The table lists the minimum direct gap, ionisation energy and electron affinity of 6 films that contain gallium, which we calculate with HSEsol in the unnamed plane-wave code. The crystal structures come from an earlier relaxation with r2SCAN.

| crystal | crystal structure | film | minimum direct gap (eV) | ionisation energy (eV) | electron affinity (eV) |
|---|---|---|---|---|---|
| Y2GaInN4(11-20) | R-3m | 8.4 Å | 1.7 | 4.278 | 2.604 |
| Ga4SbAsP2(11-20) | R3m | 10.2 Å | 1.4 | 5.247 | 4.086 |
| AlGaIn4As6(010) | Cm | 18.9 Å | 1.1 | 5.234 | 4.100 |
| Ga5Sb3As2(100) | Imm2 | 6.3 Å | 0.9 | 5.184 | 4.556 |
| Ga2BSbAs2(11-20) | P3m1 | 5.8 Å | 0.8 | 5.385 | 4.808 |
| GaIn3Te4(100) | I-42m | 12.4 Å | 0.6 | 5.367 | 4.720 |

We see minimum direct gap and electron affinity move in opposite directions in most rows: a crystal with a larger minimum direct gap usually has a smaller electron affinity. Ga2BSbAs2(11-20) and GaIn3Te4(100) go against this tendency. The minimum direct gap of Ga2BSbAs2(11-20) is larger (0.8 eV against 0.6 eV), yet its electron affinity is larger (4.808 eV against 4.720 eV).